This table holds maximum gap near the Fermi level and substitution energy for 15 point defects in crystals that contain molybdenum. The values come from r2SCAN calculations in VASP.

```
crystal      crystal structure                             defect  max. gap near the Fermi level (eV)  substitution energy (eV)
WMoO6                     P4mm          V-doped, cell of 32 atoms                                0.51                      1.69
W3MoO12                   Pmm2         Nb-doped, cell of 32 atoms                                0.96                     -0.12
WMoTe4                       –  Cr-doped, sheet, cell of 36 atoms                                0.88                      0.43
NiMoO4                    P2/c         Cr-doped, cell of 24 atoms                                1.10                     -2.09
MoS2                         –   P-doped, sheet, cell of 36 atoms                                1.49                      2.09
Mo3Te4                     R-3          I-doped, cell of 28 atoms                                0.91                     -0.37
Re2MoSe4                    P1          W-doped, cell of 28 atoms                                1.14                      0.23
MgMoO4                    C2/m         In-doped, cell of 24 atoms                                3.63                      4.55
Na2MoO4                 spinel         Ta-doped, cell of 56 atoms                                4.62                      0.63
Ba3MoO6                   C2/m         Lu-doped, cell of 40 atoms                                2.10                     -2.46
Ba3SrMo4O16                 P1          N-doped, cell of 48 atoms                                2.37                      5.11
MoO3                    P2_1/c         Lu-doped, cell of 32 atoms                                0.79                      2.49
ZnMoO4                    P2/c         Hg-doped, cell of 24 atoms                                2.23                      3.23
MoO2                  fluorite          P-doped, cell of 48 atoms                                1.02                      7.16
CaMoO4                  I4_1/a         Ta-doped, cell of 48 atoms                                3.51                      0.06
```

The maximum gap near the Fermi level ranges from 0.51 eV for V-doped WMoO6 to 4.62 eV for Ta-doped Na2MoO4. Knowing the maximum gap near the Fermi level of a crystal in this table says little about its substitution energy. The maximum gap near the Fermi level averages 0.78 eV over the 3 crystals that contain tungsten and 2.08 eV over all others.